**Table of effective electron mass and mean nearest-neighbour distance for crystals that contain oxygen**

This entry holds the effective electron mass and mean nearest-neighbour distance of 15 crystals that contain oxygen, as calculated with PBE+D3(BJ) in VASP.

| crystal | electron mass (mₑ) | mean nearest-neighbour distance (Å) |
|---|---|---|
| LuScI2O2 (P4mm) | 2.65 | 2.509 |
| ZnBe10CdO12 (P1) | 0.60 | 1.665 |
| SiGe2SnO8 (P1) | 0.57 | 1.736 |
| AlGaBi2O6 (R3) | 0.52 | 2.006 |
| MgBe3O4 (I-42m) | 0.47 | 1.695 |
| Cd3Pb5O8 (Imm2) | 0.47 | 2.273 |
| MgZrO3 (P4mm) | 0.46 | 2.010 |
| TiPb9O11 (P4) | 0.46 | 2.210 |
| InAgP2O6 (C2) | 0.45 | 1.724 |
| Li2H2SeO (Pm) | 0.39 | 1.463 |
| SnO2 (P6_222) | 0.36 | 1.946 |
| MgGe2O5 (Cmcm) | 0.29 | 1.888 |
| GeSn3O8 (P2/m) | 0.29 | 2.037 |
| MgGeO3 (P4mm) | 0.24 | 1.866 |
| LiAs2HO6 (R32) | 0.22 | 1.688 |

LuScI2O2 has the largest mean nearest-neighbour distance here, at 2.509 Å, and Li2H2SeO the smallest, at 1.463 Å. In this table I see no clear relation between effective electron mass and mean nearest-neighbour distance.